For 8 crystals of three elements, the longitudinal speed of sound, elastic constant C13 and elastic constant C44 given below were calculated with PBEsol using VASP.

<table>
<tr><th>crystal</th><th>longitudinal speed of sound (km/s)</th><th>C13 (GPa)</th><th>C44 (GPa)</th></tr>
<tr><td>Cd2HgTe3 (I-4m2)</td><td>3.04</td><td>35.97</td><td>19.75</td></tr>
<tr><td>InAlSb2 (P-4m2)</td><td>4.01</td><td>37.00</td><td>31.54</td></tr>
<tr><td>Cd4TeS3 (P-4m2)</td><td>3.85</td><td>49.01</td><td>21.58</td></tr>
<tr><td>Cd2SnS3 (P-3m1)</td><td>4.48</td><td>56.77</td><td>36.11</td></tr>
<tr><td>YNbPd (I4mm)</td><td>4.15</td><td>78.63</td><td>49.12</td></tr>
<tr><td>Sc2AlCo (P4/mmm)</td><td>6.08</td><td>79.74</td><td>68.68</td></tr>
<tr><td>MgHfO3 (R32)</td><td>6.07</td><td>101.64</td><td>76.70</td></tr>
<tr><td>Pt2NCl (P-4m2)</td><td>3.92</td><td>136.27</td><td>19.28</td></tr>
</table>

The longitudinal speed of sound ranges from 3.04 km/s for Cd2HgTe3 to 6.08 km/s for Sc2AlCo. The longitudinal speed of sound and the elastic constant C44 tend to rise together: a higher longitudinal speed of sound usually means a higher elastic constant C44. For Cd2SnS3 and YNbPd, the longitudinal speed of sound is 4.48 km/s and 4.15 km/s, and the elastic constant C44 is 36.11 GPa and 49.12 GPa. Here the crystal with the higher longitudinal speed of sound has the lower elastic constant C44, against the tendency.